Calculated band gaps of 10 crystals of space group I-4 (PBE, ABINIT). The structures used here were relaxed with PBEsol in advance. The formula alone gives the mean atomic mass. It is not a calculated result.

| crystal | mean atomic mass (u) | band gap (eV) |
|---|---|---|
| BPO4 | 18 | 7.468 |
| Al5AsP4 | 33 | 1.544 |
| Zr2SiGeO8 | 34 | 4.150 |
| ZrHfSiGeO8 | 42 | 4.362 |
| Al5BiP4 | 47 | 1.248 |
| Al2HgS4 | 55 | 2.246 |
| AlGaHgS4 | 61 | 1.875 |
| MgCdSi2As4 | 62 | 1.164 |
| AlGaAg2Se4 | 79 | 0.756 |
| ZrSnSe4 | 88 | 0.868 |

On the whole, the mean atomic mass is lower where the band gap is larger. ZrHfSiGeO8 is an exception: its band gap is larger than that of Al5AsP4 (4.362 eV against 1.544 eV), yet its mean atomic mass is higher (42 u against 33 u). Calculations of this kind cannot tell whether each crystal can be made, and some of them exist only on paper.